Results for films that contain tin: ionisation energy, band gap and electron affinity

For 11 films that contain tin, ionisation energy, band gap and electron affinity were calculated with r2SCAN using VASP. The results are given below. The crystal structures were relaxed beforehand with PBEsol.

| crystal | crystal structure | film | ionisation energy (eV) | band gap (eV) | electron affinity (eV) |
|---|---|---|---|---|---|
| MgSnO2(010) | P2_1/m | 3.5 Å | 4.90 | 2.163 | 2.7 |
| SiGeSn2(11-20) | R3m | 4.2 Å, H-capped | 5.14 | 1.973 | 3.2 |
| SiGeSn(100) | Ima2 | 6.2 Å, H-capped | 4.77 | 1.430 | 3.3 |
| Ge2Sn(11-20) | P-3m1 | 6.3 Å, H-capped | 4.78 | 1.316 | 3.5 |
| GeSnTe2(110) | P4/mmm | 6.1 Å | 3.92 | 0.348 | 3.6 |
| SnPbTe2(110) | – | 10 Å, Sn at the surface | 4.05 | 0.333 | 3.7 |
| Sn5Te4Se(11-20) | R-3m | 8.8 Å | 4.55 | 0.600 | 3.9 |
| Ge2SnTe2Se(010) | Cm | 6.3 Å | 4.74 | 0.533 | 4.2 |
| SnSiO4(010) | Pc | 16.0 Å | 8.69 | 3.287 | 5.4 |
| TiSnS4(110) | – | 8 Å, S at the surface | 6.31 | 0.859 | 5.5 |
| SnO2(001) | rutile | 9.6 Å | 6.85 | 1.076 | 5.8 |

Of all entries, SnSiO4(010) has the highest ionisation energy, 8.69 eV, and GeSnTe2(110) the lowest, 3.92 eV. In general, where the ionisation energy is higher, the band gap is larger too. The tendency does not hold for TiSnS4(110) compared with SiGeSn(100). Although the ionisation energy of TiSnS4(110) is higher (6.31 eV against 4.77 eV), its band gap, 0.859 eV, is smaller than the 1.430 eV of SiGeSn(100). Of the crystals in the table, 3 contain oxygen. Their mean ionisation energy is 6.81 eV, compared with 4.78 eV for the others.